This table holds density and volume per atom for 15 crystals of space group P1 that contain tellurium. The values come from PBE calculations run in VASP. The mean atomic mass is fixed by the chemical formula rather than computed.

```
crystal    mean atomic mass (u)  density (g/cm³)  volume per atom (Å³)
Be3TeF4                   28.83              2.7                 17.58
P2Te                      63.18              3.2                 32.41
Mg3Te                     50.13              3.4                 24.18
Mg3ZnTe4                  81.09              4.0                 33.52
Mg3CdTe4                  86.97              4.1                 35.15
Mg3Cd2Te5                 93.57              4.4                 35.24
In2Te2O                  100.17              4.9                 34.04
BaTe                     132.47              4.9                 44.55
MgCd5Te6                 112.66              5.1                 36.40
Zn2BeTe3                  87.10              5.3                 27.06
Zn5CdTe6                 100.41              5.4                 30.67
Bi2Te2O3                 103.02              6.6                 25.89
Hf2SnTe6                 137.92              6.7                 34.34
NbTe                     110.25              8.3                 21.93
Pt3WTe                   179.34             14.8                 20.07
```

For the density, the two ends of the table are Be3TeF4 at 2.7 g/cm³ and Pt3WTe at 14.8 g/cm³. There is a tendency for the density to be higher in crystals whose mean atomic mass is higher.

Compare BaTe with Zn5CdTe6. With 132.47 u, BaTe has a higher mean atomic mass than Zn5CdTe6 (100.41 u), and still its density of 4.9 g/cm³ is lower than that of Zn5CdTe6, which is 5.4 g/cm³. BaTe is less dense than Zn5CdTe6 even though its atoms are heavier. The reason is that they take up more room, 44.55 Å³ per atom against 30.67 Å³.